Calculations with PBEsol in Quantum ESPRESSO supply the elastic constant C11, elastic constant C33 and effective electron mass of 6 crystals of space group I4/mcm, which the following table sets side by side.

| crystal | C11 (GPa) | C33 (GPa) | electron mass (mₑ) |
|---|---|---|---|
| CsHF2 | 31 | 40.7 | 0.49 |
| KClF4 | 27 | 37.4 | 1.58 |
| BaZrO3 | 268 | 319.6 | 0.49 |
| KHF2 | 52 | 48.6 | 0.56 |
| KHCl2 | 31 | 21.9 | 0.42 |
| KHBr2 | 27 | 17.4 | 0.34 |

Where the elastic constant C11 is higher, the elastic constant C33 tends to be higher too. With an elastic constant C11 of 31 GPa, KHCl2 outranks KClF4 at 27 GPa. Its elastic constant C33, however, comes out lower: 21.9 GPa for KHCl2 against 37.4 GPa for KClF4.